# Calculated Fermi velocity and density of states near the Fermi level for crystals that contain molybdenum

This file covers 7 crystals that contain molybdenum. Their Fermi velocity and density of states near the Fermi level are results of calculations with rSCAN in GPAW, not measured values. Prior to these calculations, all structures had been relaxed using r2SCAN. The mean atomic mass is determined by the formula and is therefore independent of the method used.

```
crystal    structure  mean Fermi velocity (×10⁵ m/s)  DOS within 0.2 eV of the Fermi level (states/eV per atom)  mean atomic mass (u)
TaW2Mo          Pmmm                             7.7                                                       0.38                 161.1
MoB2          P6/mmm                             6.6                                                       0.48                  39.2
MoN          WC type                             6.4                                                       0.54                  55.0
AlMo            Cmmm                             6.9                                                       0.54                  61.5
MoP2          P6/mmm                             5.8                                                       0.56                  52.6
TiMoGe2        P-6m2                             3.8                                                       0.57                  72.3
MoN      zinc blende                             3.7                                                       1.07                  55.0
```

Across the table, the Fermi velocity mostly falls as the density of states near the Fermi level rises, though not in every case. AlMo and MoB2 run against the tendency: with a density of states near the Fermi level of 0.54 states/eV per atom against 0.48 states/eV per atom, AlMo has the higher density of states near the Fermi level, whereas its Fermi velocity, 6.9 ×10⁵ m/s against 6.6 ×10⁵ m/s, is higher.

Values of the density of states near the Fermi level lie between 0.38 states/eV per atom, for TaW2Mo, and 1.07 states/eV per atom, for MoN (zinc blende). Although their density of states near the Fermi level is almost equal, 0.56 states/eV per atom for MoP2 and 0.57 states/eV per atom for TiMoGe2, the Fermi velocity differs markedly: 5.8 ×10⁵ m/s against 3.8 ×10⁵ m/s.